This table gives calculated elastic constant C11, density of states near the Fermi level, transverse speed of sound and bulk modulus for 16 crystals of three elements. The calculations used PBEsol and were run in the unnamed plane-wave code.

| crystal | structure | C11 (GPa) | DOS within 0.2 eV of the Fermi level (states/eV per atom) | transverse speed of sound (km/s) | bulk modulus (GPa) |
|---|---|---|---|---|---|
| PtRhMo6 | Pm-3 | 522.9 | 1.18 | 2.897 | 287.8 |
| YHfN2 | R-3m | 434.2 | 0.22 | 4.116 | 225.3 |
| MnCo5Ni2 | I4/mmm | 410.5 | 1.23 | 3.505 | 213.3 |
| V3CdN | Pm-3m | 268.3 | 1.43 | 2.619 | 212.7 |
| VCo2Si2 | I4/mmm | 289.5 | 0.71 | 3.629 | 205.0 |
| Cu3AgPt2 | P3m1 | 344.9 | 0.36 | 2.256 | 196.5 |
| TaAl2Ru | I-4m2 | 247.4 | 0.45 | 2.625 | 188.6 |
| Ti2MoGe2 | P4/mbm | 278.9 | 0.39 | 3.520 | 171.8 |
| MnAl2Si | P6_3/mmc | 299.9 | 0.44 | 4.601 | 149.0 |
| CaPd5Se | P4/mmm | 177.8 | 0.37 | 2.177 | 130.4 |
| TiCuAg2 | P3m1 | 163.6 | 0.56 | 1.878 | 124.6 |
| In2Ni3Ag | P6/mmm | 172.5 | 0.79 | 2.182 | 119.2 |
| SrGa2Au3 | P6/mmm | 112.4 | 0.44 | 1.609 | 90.1 |
| Si2Ge3C | P3m1 | 134.2 | 0.15 | 3.258 | 89.3 |
| Zn2SnS3 | P-3m1 | 122.1 | 0.10 | 2.551 | 82.3 |
| CaLiGa | P-6m2 | 61.0 | 0.84 | 2.166 | 28.2 |

At 287.8 GPa, PtRhMo6 has the highest bulk modulus in the table, and CaLiGa, at 28.2 GPa, has the lowest. There is a general tendency for the elastic constant C11 to be higher when the bulk modulus is higher. The tendency does not hold for V3CdN and MnAl2Si: V3CdN has the higher bulk modulus of the two, 212.7 GPa against 149.0 GPa, but its elastic constant C11, 268.3 GPa, is lower than that of MnAl2Si, 299.9 GPa.